### Net spin moment per atom and Fermi velocity across crystals of two elements

Here are 8 crystals of two elements. Their net spin moment per atom and Fermi velocity were calculated with TPSS in VASP. Relaxation was done separately, with PBEsol. Mean atomic masses are from the formulas, not from the runs.

```
crystal,mean atomic mass (u),net moment per atom (μB),mean Fermi velocity (×10⁵ m/s)
CoAg2 (CdI2 type),91.56,0.6,4.533
CoAg (WC type),83.40,0.9,4.741
NiAg (P4/mmm),83.28,0.2,3.149
FePd (P-3m1),81.13,1.6,3.272
CoRh (WC type),80.92,1.2,3.697
Ni3Pd (Pmmm),70.62,0.6,2.391
FeCo3 (Pmm2),58.16,1.8,2.344
FeCo (R-3m),57.39,2.1,3.115
```

Where the mean atomic mass is higher, the net spin moment per atom is mostly smaller. FePd and Ni3Pd go against this: FePd has the higher mean atomic mass (81.13 u vs 70.62 u), yet its net spin moment per atom is larger (1.6 μB vs 0.6 μB). Averaged over the 3 crystals that contain iron, the net spin moment per atom is 1.8 μB, against 0.7 μB for the rest.